The table lists the density, formation energy and volume per atom of 11 crystals that contain hafnium, calculated with PBE in VASP. Mean atomic masses are obtained from the formula and are not results of the calculations.

| crystal | density (g/cm³) | formation energy (eV/atom) | mean atomic mass (u) | volume per atom (Å³) |
|---|---|---|---|---|
| Zr2HfNbO8 (P-4m2) | 7.1 | −3.17 | 48.5 | 11.3 |
| HfWC2 (Fd-3m) | 14.1 | −0.50 | 96.6 | 11.3 |
| Hf2Ni (I4/mcm) | 12.8 | −0.34 | 138.6 | 17.9 |
| Hf2S (P6_3/mmc) | 11.1 | −1.03 | 129.7 | 19.5 |
| HfGe5N8 (F-43m) | 7.1 | −0.13 | 46.7 | 10.9 |
| Sc2HfGeO7 (Cmc2_1) | 5.6 | −2.83 | 41.2 | 12.1 |
| HfTiW2O8 (Pmmm) | 8.6 | −2.45 | 60.2 | 11.7 |
| HfSi4C5 (R3m) | 5.0 | −0.15 | 35.1 | 11.6 |
| ZrHf5C6 (C2/m) | 11.6 | −1.00 | 88.0 | 12.6 |
| HfWO5 (Cc) | 8.2 | −2.67 | 63.2 | 12.7 |
| Hf4Pt7Ge6 (Im-3m) | 14.4 | −0.63 | 148.0 | 17.1 |

The volume per atom spans from 10.9 Å³ for HfGe5N8 to 19.5 Å³ for Hf2S. A higher mean atomic mass is, in most cases, accompanied by a larger volume per atom. HfWC2 departs from this trend. Its mean atomic mass is higher than that of Sc2HfGeO7 (96.6 u against 41.2 u), yet its volume per atom is smaller (11.3 Å³ against 12.1 Å³). A further exception involves HfGe5N8 and HfSi4C5: HfGe5N8 has the higher mean atomic mass (46.7 u against 35.1 u for HfSi4C5), while its volume per atom (10.9 Å³) is smaller than that of HfSi4C5 (11.6 Å³). Densities calculated with PBE are usually slightly too low, because its volumes are slightly larger than measured.